## Data on surface energy and mean nearest-neighbour distance for films with (010) faces

The table below holds the surface energy and mean nearest-neighbour distance of 8 films with (010) faces, obtained from PET-OMAD-S calculations performed in UPET.

| crystal | crystal structure | film | surface energy (J/m²) | mean nearest-neighbour distance (Å) |
|---|---|---|---|---|
| TiO2(010) | P2_1/c | 9.7 Å | 2.2 | 1.87 |
| Ta2O5(010) | Cmmm | 13.0 Å | 0.8 | 1.93 |
| Si2GeSnC2(010) | Cm | 6.9 Å | 1.4 | 1.97 |
| FeS2(010) | Pnnm | 13.5 Å | 1.4 | 2.16 |
| Zn4SeS3(010) | Cm | 3.8 Å | 0.4 | 2.26 |
| WMo(010) | Cmmm | 11.1 Å | 3.2 | 2.67 |
| CuSn4(010) | Ccce | 12.1 Å | 0.4 | 2.72 |
| TaNb(010) | Cmmm | 13.9 Å | 2.3 | 2.78 |

TaNb(010) has the largest mean nearest-neighbour distance in the table at 2.78 Å, while TiO2(010) has the smallest at 1.87 Å. Knowing the surface energy of a crystal in this table says little about its mean nearest-neighbour distance.